The table below gives the minimum direct gaps of 20 crystals that contain aluminium, calculated with r2SCAN+D3(BJ) in the unnamed code. The structures used had previously been relaxed with r2SCAN. The column of mean atomic mass follows directly from each formula rather than from the calculations.

```
crystal	structure	mean atomic mass (u)	minimum direct gap (eV)
ScAl3O6	R-3	22.2	5.81
Al3GaO6	R-3	24.7	5.81
LuYAl2O6	Imm2	41.4	5.13
Al3InO6	R-3	29.2	4.70
LaYAl2O6	Imm2	37.8	4.67
ScAl2InO6	Cm	31.0	4.02
Al2Ga2GeO8	C2/m	30.3	3.84
Al2Ga2SnO8	C2/m	33.9	3.75
Mg3Al2SnO8	Cm	26.7	3.71
ScAlO3	Cm	24.0	3.61
YAl2InO6	Cm	35.4	3.45
NbAlO4	Pbcn	30.6	3.31
Sc3AlGa2N6	Cm	32.1	2.63
Zn3Al2SnO8	Cm	35.5	2.37
Sc2AlIn2N5	C2/m	41.7	2.04
InAlN2	Cm	42.5	1.62
AlIn3AsP3	Cm	67.4	1.39
Al5Sb2P3	R3m	47.1	0.89
AlGa3P2N2	Cm	40.8	0.83
AlGaIn2Sb4	Cm	101.7	0.38
```

A nearly identical mean atomic mass need not mean a similar minimum direct gap, as LuYAl2O6 (41.4 u, 5.13 eV) and AlGa3P2N2 (40.8 u, 0.83 eV) show. There is a general tendency for a higher mean atomic mass to be accompanied by a smaller minimum direct gap. The tendency does not hold for LuYAl2O6 and NbAlO4. Here the crystal with the higher mean atomic mass, LuYAl2O6 (41.4 u against 30.6 u), has the larger minimum direct gap (5.13 eV against 3.31 eV). Another exception is found for LaYAl2O6 and ScAlO3. Of the two, LaYAl2O6 has the higher mean atomic mass, at 37.8 u against 24.0 u, but its minimum direct gap (4.67 eV) is larger than that of ScAlO3 (3.61 eV). For the 13 crystals that contain oxygen, the minimum direct gap averages 4.17 eV. The remaining entries average 1.40 eV.